# Point defects in crystals that contain copper: maximum gap near the Fermi level and maximum atomic spin moment

Maximum gap near the Fermi level and maximum atomic spin moment of 18 point defects in crystals that contain copper, from PBE calculations in VASP.

\begin{tabular}{lrrrr}
\hline
crystal & crystal structure & defect & max. gap near the Fermi level (eV) & max. spin moment of an atom (μB) \\
\hline
Li5CuCl6 & P3m1 & Li vacancy (site 3 of 5), cell of 35 atoms & 2.6 & 0.24 \\
CaCuF4 & I4/mcm & F vacancy, cell of 23 atoms & 2.3 & 0.65 \\
BaCuB2O5 & C2 & O vacancy (site 1 of 3), cell of 26 atoms & 2.3 & 0.57 \\
LaCuO2 & R-3m & 12.5\% Zn & 2.0 & 0.13 \\
CsCu2I3 & Cmcm & Se-doped, cell of 24 atoms & 1.9 & 0.20 \\
AlCuNCl & P3m1 & 11.1\% Zn & 1.9 & 0.10 \\
Li2CuW2O8 & P-1 & 6.25\% N & 1.7 & 0.41 \\
AlCuO2 & R-3m & Cd-doped, cell of 28 atoms & 1.7 & 0.12 \\
TaCu3S4 & P-43m & S-on-Cu antisite, cell of 32 atoms & 1.4 & 0.18 \\
Na3CuO2 & R-3c & Pt-doped, cell of 24 atoms & 1.2 & 0.54 \\
Li2CuO2 & Immm & Li-on-Cu antisite, cell of 25 atoms & 1.2 & 0.47 \\
LaCuTeO & P4/nmm & H interstitial, cell of 33 atoms & 1.0 & 0.14 \\
CuScO2 & R-3m & H interstitial, cell of 29 atoms & 1.0 & 0.19 \\
LaInCu2O4 & C2/m & 25\% N, +2\% biaxial strain in the (001) plane & 0.8 & 0.33 \\
CuRhO2 & R-3m & Cu vacancy, cell of 27 atoms & 0.6 & 0.11 \\
Cr4AlCuS8 & F-43m & C interstitial, cell of 29 atoms & 0.3 & 2.90 \\
GaInCu2O4 & P-6m2 & Cu-on-In antisite, cell of 48 atoms & 0.3 & 0.75 \\
AlInCu2O4 & C2/m & 12.5\% Pd & 0.2 & 0.40 \\
\hline
\end{tabular}

Maximum atomic spin moment ranges from 0.10 μB for AlCuNCl with 11.1% Zn to 2.90 μB for the C interstitial in Cr4AlCuS8. Between maximum gap near the Fermi level and maximum atomic spin moment there is no clear trend in these data.